# Maximum gap near the Fermi level and maximum atomic spin moment across a set of point defects in crystals that contain oxygen

For 9 point defects in crystals that contain oxygen the table gives maximum gap near the Fermi level and maximum atomic spin moment. The numbers were calculated with SOGGA, run in VASP. Structure relaxation was done first, with r2SCAN, and the values here build on those structures.

```
crystal	crystal structure	defect	max. gap near the Fermi level (eV)	max. spin moment of an atom (μB)
CaTiGeO5	C2/c	Bi-doped, cell of 32 atoms	1.3	0.230
ZnO	zinc blende	Mn-doped, cell of 54 atoms	0.4	4.247
SrTiO3	I4/mcm	N-doped, cell of 40 atoms	1.4	0.372
La3NbO7	Cmcm	Nb vacancy, cell of 43 atoms	2.8	0.647
La2MgMnO6	R-3	Ca-doped, cell of 40 atoms	1.7	2.676
CaO2	C2/c	12.5% Y	1.5	0.200
InBiO3	R3c	Ge-doped, cell of 40 atoms	1.8	0.325
LiNbO3	R3c	Ir-doped, cell of 40 atoms	1.4	1.044
NbGaO4	C2/m	Pb-doped, cell of 36 atoms	1.8	0.267
```

Sorting by maximum atomic spin moment does not put the maximum gap near the Fermi level in any recognisable order. Looking at maximum gap near the Fermi level, the range runs from 0.4 eV for Mn-doped ZnO up to 2.8 eV for the Nb vacancy in La3NbO7.